**Calculated maximum zone-centre phonon frequency without LO shift, minimum optical phonon frequency and formation energy of crystals that contain tin**

This table holds 13 crystals that contain tin. Each row gives the maximum zone-centre phonon frequency without LO shift, minimum optical phonon frequency and formation energy, calculated with MACE-MPA-0 in MACE 0.3.16.

\begin{tabular}{lrrr}
\hline
crystal & max. phonon at Γ, no LO shift (cm⁻¹) & min. optical phonon at Γ (cm⁻¹) & formation energy (eV/atom) \\
\hline
Zr2GeSnO8 (P-4m2) & 690 & -122 & -2.48 \\
SrSnBi2O6 (R32) & 562 & -121 & -1.65 \\
SrSn2PbO6 (I-42m) & 671 & -97 & -1.96 \\
SrSn2PbO6 (P4/mmm) & 705 & -96 & -1.92 \\
Hg2Sn2Te3Se (P4/mmm) & 99 & -70 & -0.20 \\
ZnAu2SnS4 (I-42m) & 279 & -27 & -0.24 \\
HfSnS4 (Cm) & 351 & 18 & -0.77 \\
Ni3Ag3Sn2 (R3m) & 177 & 31 & 0.08 \\
In3Cu4Sn (Pmm2) & 175 & 38 & 0.03 \\
HfSn3Se8 (R-3m) & 190 & 40 & -0.58 \\
SnPb3O4 (I4mm) & 441 & 52 & -1.31 \\
Ti2Sn3O10 (Cmmm) & 732 & 72 & -2.34 \\
SrAl2SnO6 (R3) & 703 & 137 & -2.65 \\
\hline
\end{tabular}

The maximum zone-centre phonon frequency without LO shift and the formation energy tend to move in opposite directions. A higher maximum zone-centre phonon frequency without LO shift usually goes with a lower formation energy. An exception is SrSn2PbO6 (P4/mmm) against Zr2GeSnO8: SrSn2PbO6 (P4/mmm) has the higher maximum zone-centre phonon frequency without LO shift of the two (705 cm⁻¹ against 690 cm⁻¹), yet its formation energy of -1.92 eV/atom is higher than that of Zr2GeSnO8 (-2.48 eV/atom).

The formation energy of Ni3Ag3Sn2 is 0.08 eV/atom. This is the highest value here. The lowest value belongs to SrAl2SnO6, at -2.65 eV/atom. Group the crystals. Those that contain oxygen (7 of them) average -2.04 eV/atom in formation energy. The remaining ones average -0.28 eV/atom. Look for negative values in the phonon frequencies. Each one stands for an imaginary frequency, and any imaginary frequency tells us the structure is unstable in this form.